## Maximum atomic spin moment and density of states near the Fermi level of crystals that contain rhodium

This table lists the maximum atomic spin moment and density of states near the Fermi level of 8 crystals that contain rhodium, which I calculated with LDA in VASP 6.6.1. Note on the mean atomic mass: it is derived from the formula, not from the calculations.

| crystal | max. spin moment of an atom (μB) | DOS within 0.2 eV of the Fermi level (states/eV per atom) | mean atomic mass (u) |
|---|---|---|---|
| Fe2Ni2Pd3Rh (Pmmm) | 2.95 | 0.96 | 81.4 |
| FeRh (Cmmm) | 2.52 | 1.39 | 79.4 |
| Co3Rh (P2_1/m) | 1.51 | 1.33 | 69.9 |
| CoRh (Pmmn) | 1.45 | 1.42 | 80.9 |
| TiFeRhRe (P4mm) | 1.11 | 0.95 | 98.2 |
| MnRh (P4/mmm) | 0.94 | 1.14 | 78.9 |
| Al2Co3Rh3 (P-6m2) | 0.00 | 1.21 | 67.4 |
| CuRh (WC type) | 0.00 | 1.38 | 83.2 |

- The density of states near the Fermi level and the mean atomic mass appear unrelated in this set of crystals.
- The density of states near the Fermi level ranges from 0.95 states/eV per atom for TiFeRhRe up to 1.42 states/eV per atom for CoRh.
- For Fe2Ni2Pd3Rh I get a density of states near the Fermi level of 0.96 states/eV per atom and for TiFeRhRe one of 0.95 states/eV per atom, nearly the same. The mean atomic mass, however, is 81.4 u for Fe2Ni2Pd3Rh and 98.2 u for TiFeRhRe.